# Calculated formation energy and maximum atomic spin moment for crystals of space group P3m1

The table below lists the formation energy and maximum atomic spin moment of 9 crystals of space group P3m1, calculated with rev-vdW-DF2 in VASP.

| crystal | formation energy (eV/atom) | max. spin moment of an atom (μB) |
|---|---|---|
| NbReMo2S8 | −0.9189 | 0.28 |
| Re4Te7Se | 0.1889 | 0.35 |
| ReMoSeS3 | −0.6178 | 0.37 |
| PdReSe2S2 | −0.1716 | 0.74 |
| V2W2Te5Se3 | −0.3313 | 0.81 |
| V4Te6SeS | −0.4254 | 0.86 |
| VPt2Se3S3 | −0.5104 | 1.27 |
| Ti2CrSe4S2 | −1.0081 | 2.44 |
| MnGeBi2Te5 | −0.1331 | 4.15 |

The formation energy was highest for Re4Te7Se (0.1889 eV/atom) and lowest for Ti2CrSe4S2 (−1.0081 eV/atom). The formation energy did not follow the maximum atomic spin moment in any evident way. The 6 crystals that contain sulfur had a mean formation energy of −0.6087 eV/atom, the others one of −0.0918 eV/atom.